**Table of substitution energy and distance to the site's neighbours for indium-doped crystals**

We calculated the substitution energy and distance to the site's neighbours of 13 indium-doped crystals. The method was rev-vdW-DF2, and the program was VASP.

| crystal | crystal structure | defect | substitution energy (eV) | mean distance to neighbours (Å) |
|---|---|---|---|---|
| Ge2Sn2Te3Se | Pm | In-doped, cell of 32 atoms | 0.329 | 3.2841 |
| ScGeSbTe4 | R3m | In-doped, cell of 28 atoms | −0.412 | 3.0329 |
| HfSnSe2S2 | P3m1 | In-doped, cell of 24 atoms | 0.280 | 2.7352 |
| NbSnS4 | P3m1 | In-doped, cell of 24 atoms | 2.056 | 2.6232 |
| PtSe2 | CdI2 type | In-doped, cell of 27 atoms | 0.396 | 2.7020 |
| Hf2TeSeS2 | Pm | In-doped, cell of 24 atoms | 3.304 | 2.8058 |
| WMoSe4 | P-6m2 | In-doped, cell of 24 atoms | 4.236 | 2.6833 |
| FeI2 | CdI2 type | In-doped, cell of 24 atoms | −0.942 | 2.9402 |
| MoSnSe4 | P-6m2 | In-doped, cell of 24 atoms | −0.213 | 2.7181 |
| TiPtS4 | P-3m1 | In-doped, cell of 24 atoms | 3.463 | 2.5949 |
| HfTiSe2S2 | P2/m | In-doped, cell of 24 atoms | 3.180 | 2.6862 |
| TaWTe3Se | P3m1 | In-doped, cell of 24 atoms | 2.222 | 2.8597 |
| SnTeSe | – | In-doped, sheet, cell of 24 atoms | −0.087 | 2.8842 |

In-doped WMoSe4 has the highest substitution energy in the table, 4.236 eV. In-doped FeI2 has the lowest, −0.942 eV. In most cases, a crystal with a larger distance to the site's neighbours has a lower substitution energy. This is a tendency, not a law. Among the departures from this tendency is In-doped Ge2Sn2Te3Se. Its distance to the site's neighbours of 3.2841 Å exceeds the 2.7181 Å of In-doped MoSnSe4, whereas its substitution energy (0.329 eV) is higher than the −0.213 eV found for In-doped MoSnSe4. Compare In-doped Hf2TeSeS2 with In-doped NbSnS4 as well. Their distances to the site's neighbours are 2.8058 Å and 2.6232 Å, so the distance to the site's neighbours of In-doped Hf2TeSeS2 is larger. Their substitution energies are 3.304 eV and 2.056 eV. The substitution energy of In-doped Hf2TeSeS2 is thus higher, which again goes against the trend.

These are neutral defects. The energies are given for atoms exchanged with the pure elements.